# Crystals that contain copper, calculated Young's modulus, Poisson's ratio and mean nearest-neighbour distance

For 6 crystals that contain copper, the Young's modulus, Poisson's ratio and mean nearest-neighbour distance were calculated with rev-vdW-DF2 in VASP. The values are given below. The mean atomic mass requires no calculation beyond the formula.

| crystal | structure | Young's modulus (GPa) | Poisson's ratio | mean atomic mass (u) | mean nearest-neighbour distance (Å) |
|---|---|---|---|---|---|
| Cu3Pt | Cu3Au type | 155 | 0.3545 | 96.43 | 2.6201 |
| Cu2C2SN2O | Pm | 14 | 0.3361 | 28.40 | 1.4195 |
| Cu2SeS | P4mm | 35 | 0.3420 | 59.53 | 2.3397 |
| CuTe | rock salt | 64 | 0.3613 | 95.57 | 2.7331 |
| CuTe | NiAs type | 53 | 0.3894 | 95.57 | 2.7182 |
| CuTe | Pmmn | 40 | 0.2677 | 95.57 | 2.6065 |

Crystals with a higher Young's modulus mostly have a higher mean atomic mass as well. Young's modulus: maximum for Cu3Pt (155 GPa), minimum for Cu2C2SN2O (14 GPa).